## Computed density of states near the Fermi level and maximum atomic spin moment of point defects in crystals that contain iron

We calculate the density of states near the Fermi level and maximum atomic spin moment of 6 point defects in crystals that contain iron with revTPSS, using VASP, and collect the results in the table below. Before these calculations, we relax the crystal structures with PBEsol.

| crystal | crystal structure | defect | DOS within 0.4 eV of the Fermi level (states/eV per atom) | max. spin moment of an atom (μB) |
|---|---|---|---|---|
| LiFeP | P4/nmm | Mo-doped, cell of 24 atoms | 0.46 | 0.914 |
| FeNiP | P-62m | 16.7% As | 0.60 | 1.457 |
| Li3FeN2 | Ibam | Li-on-Fe antisite, cell of 24 atoms | 0.26 | 1.958 |
| FeAgO2 | R-3m | 25% Mn | 0.48 | 2.591 |
| Fe3Sn | Fm-3m | Sn vacancy, cell of 31 atoms | 0.67 | 2.688 |
| MnFe2Ni9 | P4/mmm | 11.1% Au | 0.66 | 3.639 |

The table shows a tendency for the maximum atomic spin moment to increase with the density of states near the Fermi level. A comparison of Mo-doped LiFeP and the Li-on-Fe antisite in Li3FeN2 runs against this tendency. Mo-doped LiFeP has the higher density of states near the Fermi level of the two (0.46 states/eV per atom against 0.26 states/eV per atom), while its maximum atomic spin moment (0.914 μB) is smaller than that of the Li-on-Fe antisite in Li3FeN2 (1.958 μB). Among the crystals, MnFe2Ni9 with 11.1% Au reaches the largest maximum atomic spin moment with 3.639 μB, while Mo-doped LiFeP shows the smallest maximum atomic spin moment with 0.914 μB.